This section treats 10 crystals of space group F-43m. The table gives their mean nearest-neighbour distance, density, maximum zone-centre phonon frequency without LO shift and minimum optical phonon frequency, each computed with PBEsol in CP2K 2026.2.

```json
[
  {"crystal": "TiSiO4", "mean nearest-neighbour distance (Å)": 1.658, "density (g/cm³)": 1.870, "max. phonon at Γ, no LO shift (cm⁻¹)": 1062.81, "min. optical phonon at Γ (cm⁻¹)": 14.44},
  {"crystal": "Li2CdPt", "mean nearest-neighbour distance (Å)": 2.728, "density (g/cm³)": 8.540, "max. phonon at Γ, no LO shift (cm⁻¹)": 376.12, "min. optical phonon at Γ (cm⁻¹)": 137.41},
  {"crystal": "LiCdPdSn", "mean nearest-neighbour distance (Å)": 2.845, "density (g/cm³)": 8.064, "max. phonon at Γ, no LO shift (cm⁻¹)": 297.70, "min. optical phonon at Γ (cm⁻¹)": 116.91},
  {"crystal": "CuAgPdGe", "mean nearest-neighbour distance (Å)": 2.682, "density (g/cm³)": 9.799, "max. phonon at Γ, no LO shift (cm⁻¹)": 178.44, "min. optical phonon at Γ (cm⁻¹)": 120.12},
  {"crystal": "CsLiCrO4", "mean nearest-neighbour distance (Å)": 1.931, "density (g/cm³)": 3.142, "max. phonon at Γ, no LO shift (cm⁻¹)": 933.69, "min. optical phonon at Γ (cm⁻¹)": -58.72},
  {"crystal": "Li2HgSn", "mean nearest-neighbour distance (Å)": 2.954, "density (g/cm³)": 6.973, "max. phonon at Γ, no LO shift (cm⁻¹)": 282.24, "min. optical phonon at Γ (cm⁻¹)": 104.94},
  {"crystal": "Ti8Ge7C", "mean nearest-neighbour distance (Å)": 2.348, "density (g/cm³)": 4.314, "max. phonon at Γ, no LO shift (cm⁻¹)": 582.17, "min. optical phonon at Γ (cm⁻¹)": -90.55},
  {"crystal": "SnSiO4", "mean nearest-neighbour distance (Å)": 1.669, "density (g/cm³)": 2.565, "max. phonon at Γ, no LO shift (cm⁻¹)": 1047.94, "min. optical phonon at Γ (cm⁻¹)": -133.14},
  {"crystal": "Ge7Sn8C", "mean nearest-neighbour distance (Å)": 2.559, "density (g/cm³)": 5.408, "max. phonon at Γ, no LO shift (cm⁻¹)": 395.23, "min. optical phonon at Γ (cm⁻¹)": 35.92},
  {"crystal": "Li2InCd", "mean nearest-neighbour distance (Å)": 2.890, "density (g/cm³)": 5.384, "max. phonon at Γ, no LO shift (cm⁻¹)": 317.31, "min. optical phonon at Γ (cm⁻¹)": 125.22}
]
```

The minimum optical phonon frequency spans a range from −133.14 cm⁻¹ for SnSiO4 to 137.41 cm⁻¹ for Li2CdPt. As a rule, though not without exception, the crystals with the higher density also show the higher minimum optical phonon frequency. Compare LiCdPdSn with Li2InCd. The density of LiCdPdSn is higher (8.064 g/cm³ against 5.384 g/cm³), while its minimum optical phonon frequency is lower (116.91 cm⁻¹ against 125.22 cm⁻¹). The 3 crystals that contain oxygen have a mean minimum optical phonon frequency of −59.14 cm⁻¹, the others one of 78.57 cm⁻¹.

Whenever a phonon frequency in the table is negative, it represents an imaginary frequency, and the structure in question is not stable in this form.